### Point defects in crystals that contain oxygen and their density of states near the Fermi level and change in volume per atom

Listed here are 11 point defects in crystals that contain oxygen with their density of states near the Fermi level and change in volume per atom, each obtained from a PBEsol calculation in the unnamed plane-wave code.

```json
[
  {"crystal": "TiWO4", "crystal structure": "Imm2", "defect": "Al-doped, cell of 24 atoms", "DOS within 0.4 eV of the Fermi level (states/eV per atom)": 0.58, "change in volume (%)": 8.445},
  {"crystal": "Nb4O5", "crystal structure": "P4_2/nmc", "defect": "5% N", "DOS within 0.4 eV of the Fermi level (states/eV per atom)": 0.34, "change in volume (%)": -0.247},
  {"crystal": "NiCuO4", "crystal structure": "Imma", "defect": "Co-doped, cell of 24 atoms", "DOS within 0.4 eV of the Fermi level (states/eV per atom)": 0.59, "change in volume (%)": -0.213},
  {"crystal": "RuWO4", "crystal structure": "P-42_1m", "defect": "P-doped, cell of 24 atoms", "DOS within 0.4 eV of the Fermi level (states/eV per atom)": 0.28, "change in volume (%)": 4.309},
  {"crystal": "Hf6O", "crystal structure": "P-31c", "defect": "12.5% C", "DOS within 0.4 eV of the Fermi level (states/eV per atom)": 0.60, "change in volume (%)": 0.314},
  {"crystal": "ReWO6", "crystal structure": "Pmma", "defect": "4.17% As", "DOS within 0.4 eV of the Fermi level (states/eV per atom)": 0.21, "change in volume (%)": 1.997},
  {"crystal": "La3GaO", "crystal structure": "Pm-3m", "defect": "Cl-doped, cell of 40 atoms", "DOS within 0.4 eV of the Fermi level (states/eV per atom)": 0.73, "change in volume (%)": 3.071},
  {"crystal": "BaMoO3", "crystal structure": "cubic perovskite", "defect": "25% K", "DOS within 0.4 eV of the Fermi level (states/eV per atom)": 0.36, "change in volume (%)": -1.745},
  {"crystal": "Ba2Mn2Bi2O", "crystal structure": "P6_3/mmc", "defect": "8.33% Ga", "DOS within 0.4 eV of the Fermi level (states/eV per atom)": 0.38, "change in volume (%)": -0.078},
  {"crystal": "Mg2VO4", "crystal structure": "spinel", "defect": "Nb-doped, cell of 28 atoms", "DOS within 0.4 eV of the Fermi level (states/eV per atom)": 0.30, "change in volume (%)": 2.270},
  {"crystal": "IrO2", "crystal structure": "P4_2/mnm", "defect": "Li-doped, cell of 24 atoms", "DOS within 0.4 eV of the Fermi level (states/eV per atom)": 0.47, "change in volume (%)": -1.046}
]
```

Across these crystals, density of states near the Fermi level does not follow change in volume per atom in any obvious way. Ranked by change in volume per atom, Al-doped TiWO4 stands at the top with 8.445 % and BaMoO3 with 25% K at the bottom with -1.745 %.